The table below lists the distance to the site's neighbours and maximum gap near the Fermi level of 8 point defects in crystals that contain selenium, as calculated with r2SCAN+rVV10 in the unnamed code.

| crystal | crystal structure | defect | mean distance to neighbours (Å) | max. gap near the Fermi level (eV) |
|---|---|---|---|---|
| Sn4Se7S | – | Cl-doped, sheet, cell of 36 atoms | 2.8103 | 1.08 |
| WMoSe4 | P-6m2 | Cl-doped, cell of 24 atoms | 2.5083 | 0.68 |
| Na2LiCuSe2 | P-6m2 | 5.56% Cl | 2.3822 | 0.66 |
| Sb2TeSe2 | R3m | Pb-doped, cell of 35 atoms | 3.0455 | 0.56 |
| GeSe | Pnma | 12.5% Pt | 2.4291 | 0.56 |
| PbSe | rock salt | 6.25% Na | 3.0316 | 0.47 |
| Se | P3_121 | 3.7% Ge | 2.4786 | 0.36 |
| Cu2ZnSnSe4 | I-4 | Te-doped, cell of 32 atoms | 2.7372 | 0.23 |

At one end of the range lies Cl-doped Sn4Se7S, whose maximum gap near the Fermi level of 1.08 eV is the largest in the table. At the other end lies Te-doped Cu2ZnSnSe4, with 0.23 eV. The distance to the site's neighbours and the maximum gap near the Fermi level appear to vary independently of each other in this set.